Results for crystals of space group Pm-3m: Young's modulus, bulk modulus, mean nearest-neighbour distance and formation energy

For 6 crystals of space group Pm-3m, the table gives the Young's modulus, bulk modulus, mean nearest-neighbour distance and formation energy as calculated with PET-MAD-S 1.6 in UPET.

```json
[
  {"crystal": "Sc4CN3", "Young's modulus (GPa)": 350, "bulk modulus (GPa)": 181.73, "mean nearest-neighbour distance (Å)": 2.262, "formation energy (eV/atom)": -1.74},
  {"crystal": "Sn4TeSe3", "Young's modulus (GPa)": 61, "bulk modulus (GPa)": 45.57, "mean nearest-neighbour distance (Å)": 3.065, "formation energy (eV/atom)": -0.36},
  {"crystal": "Hf3TaC4", "Young's modulus (GPa)": 411, "bulk modulus (GPa)": 235.81, "mean nearest-neighbour distance (Å)": 2.294, "formation energy (eV/atom)": -1.04},
  {"crystal": "Ge3SnTe4", "Young's modulus (GPa)": 75, "bulk modulus (GPa)": 44.30, "mean nearest-neighbour distance (Å)": 3.042, "formation energy (eV/atom)": -0.06},
  {"crystal": "CaSn3Te4", "Young's modulus (GPa)": 56, "bulk modulus (GPa)": 40.12, "mean nearest-neighbour distance (Å)": 3.190, "formation energy (eV/atom)": -0.69},
  {"crystal": "Mg3GaAs", "Young's modulus (GPa)": 40, "bulk modulus (GPa)": 37.57, "mean nearest-neighbour distance (Å)": 2.701, "formation energy (eV/atom)": 0.04}
]
```

As a tendency, crystals whose formation energy is higher have a lower bulk modulus. A counterexample is Sn4TeSe3, whose formation energy of -0.36 eV/atom is higher than the -0.69 eV/atom of CaSn3Te4, while its bulk modulus, 45.57 GPa, is higher than the 40.12 GPa found for CaSn3Te4. The formation energy of Mg3GaAs, 0.04 eV/atom, is the highest in the table, and that of Sc4CN3, -1.74 eV/atom, is the lowest.